### Results for crystals that contain titanium: minimum direct gaps

Below are the minimum direct gaps of 15 crystals that contain titanium. They were calculated, not measured. The method was HSE06, and the program was VASP. The calculations used structures relaxed earlier with PBEsol. The column of mean atomic mass was not calculated. It is derived from each formula.

| crystal | minimum direct gap (eV) | mean atomic mass (u) |
|---|---|---|
| TiSiO4 (P2_1) | 5.83 | 23.3 |
| Ba3TiAl2O8 (Cm) | 3.92 | 45.8 |
| Ba2TiPbO6 (Amm2) | 2.37 | 62.6 |
| HfTiO4 (Pmma) | 3.67 | 48.4 |
| TiSn3Se2S6 (C2) | 0.82 | 62.9 |
| TiZn2SnO6 (R3) | 4.40 | 39.3 |
| Rb4TiPtBr12 (P-3m1) | 2.42 | 85.8 |
| BaSrTi2O6 (Fm-3m) | 3.27 | 41.7 |
| ZrHf2TiSe8 (I-42m) | 1.10 | 94.0 |
| ZrTiO4 (P2/c) | 4.42 | 33.8 |
| BaSrHfTiO6 (F-43m) | 3.97 | 54.7 |
| ZrHfTi2O8 (P2) | 4.47 | 41.1 |
| Hf3TiO8 (I-42m) | 5.22 | 59.3 |
| ZrTiPb2O6 (Pmm2) | 3.61 | 64.9 |
| TiSnPb2S6 (Amm2) | 2.27 | 77.3 |

No crystal in the table exceeds the minimum direct gap of TiSiO4, which is 5.83 eV. None falls below that of TiSn3Se2S6, which is 0.82 eV. The table shows a tendency. A larger minimum direct gap usually comes with a lower mean atomic mass. Compare Hf3TiO8 with BaSrTi2O6. Hf3TiO8 has the larger minimum direct gap of the two, 5.22 eV against 3.27 eV. Its mean atomic mass is still higher, 59.3 u against 41.7 u. This pair is an exception. The tendency also fails for Rb4TiPtBr12 relative to TiSn3Se2S6. Here Rb4TiPtBr12 is the crystal with the larger minimum direct gap, 2.42 eV as opposed to 0.82 eV. Its mean atomic mass, however, is higher than that of TiSn3Se2S6, with 85.8 u as opposed to 62.9 u.